### Table of surface energy and minimum direct gap for films that contain lithium

For 8 films that contain lithium, the surface energy and minimum direct gap were calculated with r2SCAN using VASP. The results are collected in the following table.

```
crystal,crystal structure,film,surface energy (J/m²),minimum direct gap (eV)
Li2HCl(11-20),R-3m,5.0 Å,0.428,4.013
LiTaO3(11-20),R3c,7.8 Å,1.557,3.583
LiGaPb2O6(10-10),P-31m,4.7 Å,1.457,0.624
Li3AlGa2Se3S3(010),Cm,5.5 Å,0.476,2.059
LiNbO2(11-20),P6_3/mmc,5.7 Å,2.362,0.206
Li2SO4(100),P2_1/c,8.1 Å,0.354,6.726
Li3ICl2(110),I4/mmm,11.0 Å,0.034,5.729
Li4PH(001),I4_1/a,6.0 Å,0.727,2.008
```

Crystals with a higher surface energy tend to have a smaller minimum direct gap, although the relation is not strict. A counterexample is provided by LiTaO3(11-20) and Li4PH(001). The former has the higher surface energy, 1.557 J/m² as opposed to 0.727 J/m², but the larger minimum direct gap, 3.583 eV as opposed to 2.008 eV. Of all crystals listed, Li2SO4(100) shows the largest minimum direct gap (6.726 eV). At the other end of the range stands LiNbO2(11-20), with 0.206 eV.